## Table of formation energy and density for crystals that contain tantalum

Calculations with PBE in VASP provided the formation energy and density of the 12 crystals that contain tantalum in the table. Mean atomic masses were computed from the formula of each crystal and are not results of the calculations.

```
crystal       structure  mean atomic mass (u)  formation energy (eV/atom)  density (g/cm³)
TaAg3        Cu3Au type                   126                      0.6476             11.6
TiTaMo6          P4/mmm                   101                     −0.1166             10.4
TaMo             P4/nmm                   138                     −0.1282             13.6
TaMo2            I4/mmm                   124                     −0.1694             12.5
TaSbSe5              Pm                   100                     −0.2774              4.2
TiTa6SiC4         P-6m2                   101                     −0.5157             12.5
Hf3Ta5Si8            Pm                   104                     −0.5443             10.8
HfTa4NbC2N4        P3m1                    90                     −0.8713             13.1
Sc2TaBiN4         P-6m2                    67                     −0.9789              9.0
Ta3NbO8          P4/mmm                    64                     −2.3211             10.1
LaTaPb2O6           R-3                    83                     −2.3389              8.7
Sr2TiTaO6        P4/mmm                    50                     −3.0606              6.4
```

The formation energy tends to increase with the mean atomic mass: crystals whose mean atomic mass is higher mostly have a higher formation energy. Compared with TiTaMo6, TaMo2 has a higher mean atomic mass (124 u against 101 u) and nevertheless a lower formation energy (−0.1694 eV/atom against −0.1166 eV/atom). With 0.6476 eV/atom, the formation energy of TaAg3 is the highest in the set. With −3.0606 eV/atom, that of Sr2TiTaO6 is the lowest.

PBE commonly overestimates volumes by a small amount, which lowers the calculated densities slightly. These results do not show that every listed crystal can be prepared. Some of the structures are hypothetical.